Calculation of mean nearest-neighbour distance and Young's modulus for crystals that contain titanium

The table lists the mean nearest-neighbour distance and Young's modulus of 7 crystals that contain titanium, as calculated at the PBE0 level with the unnamed plane-wave code.

```
crystal,structure,mean nearest-neighbour distance (Å),Young's modulus (GPa)
Zr3TiNi4Ge4,P-43m,2.484,231.7
ZrTiNi2Ge2,P-4m2,2.468,233.9
ZrTi3Ni4Ge4,P-43m,2.437,237.3
TiNiGe,half-Heusler,2.425,242.1
Hf3TiO8,Immm,2.010,286.7
HfTiO4,I4_1md,1.961,282.4
TiO2,rutile,1.938,324.6
```

Crystals with a higher Young's modulus tend to have a smaller mean nearest-neighbour distance. Hf3TiO8 goes against this: its Young's modulus is higher than that of HfTiO4 (286.7 GPa against 282.4 GPa), yet its mean nearest-neighbour distance is larger (2.010 Å against 1.961 Å).